For 6 crystals of space group P2_1/m that contain oxygen, the table gives the lattice parameter b, density, volume per atom and formation energy as calculated with LDA in VASP.

| crystal | b (Å) | density (g/cm³) | volume per atom (Å³) | formation energy (eV/atom) |
|---|---|---|---|---|
| AgBiO2 | 3.523 | 8.656 | 16.73 | −1.0217 |
| YBiCl2O2 | 3.781 | 6.512 | 17.03 | −2.5304 |
| Mg2ZnO3 | 2.963 | 4.901 | 9.15 | −2.6331 |
| HfGeO4 | 3.569 | 8.018 | 10.88 | −2.9200 |
| HfSnO4 | 3.422 | 8.985 | 11.13 | −2.9550 |
| LaYO3 | 3.735 | 6.457 | 14.19 | −3.8744 |

In the table, YBiCl2O2 has the largest lattice parameter b, at 3.781 Å, and Mg2ZnO3 has the smallest lattice parameter b, at 2.963 Å. In most cases, a crystal whose volume per atom is larger also has a larger lattice parameter b. Compare AgBiO2 with HfGeO4: the volume per atom is 16.73 Å³ and 10.88 Å³, so AgBiO2 has the larger volume per atom. The lattice parameter b of AgBiO2 (3.523 Å) is nevertheless smaller than that of HfGeO4 (3.569 Å). LDA usually gives volumes slightly smaller than measured ones, and so densities slightly too high.